Calculated volume per atom and density of crystals that contain tungsten

The table below lists the volume per atom and density of 14 crystals that contain tungsten, calculated with PBE in SIESTA. The mean atomic mass requires no calculation. It is obtained from the formula of each crystal.

```
crystal,volume per atom (Å³),mean atomic mass (u),density (g/cm³)
TaW6 (C2/m),16.41,183.4,18.6
Nb2W5 (C2/m),16.68,157.9,15.7
W6C5 (C2/m),11.12,105.7,15.8
WN (rock salt),10.43,98.9,15.7
Ti3Al2W3 (R32),16.05,93.6,9.7
VW4Si10 (I4/mmm),13.59,71.1,8.7
W2MoSi6 (Fmmm),13.72,70.2,8.5
WS3 (Imma),19.67,70.0,5.9
HfWO5 (Amm2),14.41,63.2,7.3
TiWSi4 (C2/m),14.02,57.3,6.8
Nb2RuWO8 (Pmmm),11.62,49.9,7.1
CrW3O12 (P4/mmm),13.63,49.7,6.1
WMoO6 (P4/n),14.04,47.0,5.6
TiWO5 (Pm),12.27,44.5,6.0
```

Of the crystals in the table, WS3 has the largest volume per atom (19.67 Å³) and WN the smallest (10.43 Å³). There is no evident relation in this table between the volume per atom of a crystal and its mean atomic mass.